Crystals of space group P-43m: transverse speed of sound, Young's modulus, bulk modulus and elastic constant C11

Here are transverse speed of sound, Young's modulus, bulk modulus and elastic constant C11 for 16 crystals of space group P-43m. Every value was calculated with PET-MAD-S 1.6, using UPET.

| crystal | transverse speed of sound (km/s) | Young's modulus (GPa) | bulk modulus (GPa) | C11 (GPa) |
|---|---|---|---|---|
| Y4P2S3 | 1.97 | 34.7 | 54.4 | 91.7 |
| Cd4SeS3 | 1.71 | 40.1 | 57.5 | 67.8 |
| Zn3CdTe4 | 1.88 | 52.5 | 44.4 | 61.5 |
| LiBF4 | 2.86 | 56.0 | 44.1 | 74.3 |
| Ti4GeC3 | 2.21 | 57.3 | 134.8 | 178.2 |
| Zn4SeS3 | 2.72 | 85.7 | 71.1 | 98.3 |
| SiGe7 | 2.83 | 98.6 | 65.1 | 103.8 |
| Al4SbP3 | 3.71 | 102.0 | 68.5 | 105.2 |
| Sn5C3 | 2.51 | 105.8 | 88.5 | 127.1 |
| InB3Sb4 | 2.73 | 113.0 | 78.5 | 125.3 |
| Ti4PdPt3Sn4 | 2.42 | 146.8 | 132.4 | 196.9 |
| Hf4PdPt3Ge4 | 2.13 | 148.8 | 151.1 | 198.7 |
| Ge5C3 | 4.05 | 228.5 | 128.6 | 220.6 |
| Ga3InN4 | 3.80 | 235.2 | 174.7 | 245.8 |
| GaB3P4 | 5.69 | 265.2 | 140.6 | 255.8 |
| SiC7 | 10.27 | 806.6 | 361.3 | 770.2 |

For Cd4SeS3 the transverse speed of sound is 1.71 km/s, the lowest in the set, whereas SiC7 reaches 10.27 km/s, the highest. There is a tendency for Young's modulus and transverse speed of sound to rise together: where the Young's modulus is higher, the transverse speed of sound is usually higher too. Compare Hf4PdPt3Ge4 with LiBF4: Hf4PdPt3Ge4 has the higher Young's modulus, 148.8 GPa against 56.0 GPa, while its transverse speed of sound of 2.13 km/s is lower than the 2.86 km/s of LiBF4. Splitting the table, the 4 crystals that contain carbon average 4.76 km/s in transverse speed of sound, and the others 2.87 km/s.